# Lattice parameter a, formation energy and lattice parameter b calculated for crystals of space group P2/m that contain nitrogen

The table lists the lattice parameter a, formation energy and lattice parameter b of 12 crystals of space group P2/m that contain nitrogen, calculated with PBEsol in Quantum ESPRESSO.

\begin{tabular}{lrrr}
\hline
crystal & a (Å) & formation energy (eV/atom) & b (Å) \\
\hline
YSc7N8 & 5.5357 & -2.05 & 3.20 \\
Sc5AlN6 & 5.4062 & -1.93 & 3.12 \\
Sc5GaN6 & 5.4442 & -1.75 & 3.13 \\
Sc5InN6 & 5.5085 & -1.71 & 3.19 \\
Y3Sc2InN6 & 5.7447 & -1.57 & 3.33 \\
SrCaBrN & 6.5387 & -1.48 & 3.78 \\
Hf3Nb3CN5 & 5.4794 & -1.48 & 3.15 \\
YSc2GaN4 & 5.5462 & -1.45 & 3.20 \\
YSc2InN4 & 5.6195 & -1.45 & 3.27 \\
Nb6CN5 & 5.3811 & -1.12 & 3.10 \\
Hf3Mo3CN5 & 5.3860 & -1.06 & 3.12 \\
ScInN2 & 5.5443 & -0.94 & 3.24 \\
\hline
\end{tabular}

The highest formation energy belongs to ScInN2 (-0.94 eV/atom). The lowest belongs to YSc7N8 (-2.05 eV/atom). The lattice parameter a does not follow the formation energy in any clear way here. Along Sc5AlN6 -1.93 eV/atom, Sc5GaN6 -1.75 eV/atom, Sc5InN6 -1.71 eV/atom, where a single element moves down its group, the formation energy grows at each step. Of the crystals in the table, 3 contain carbon. Their mean formation energy is -1.22 eV/atom, while the others average -1.59 eV/atom. The calculations leave open whether all of these crystals can be made. Some of them have only been proposed on paper.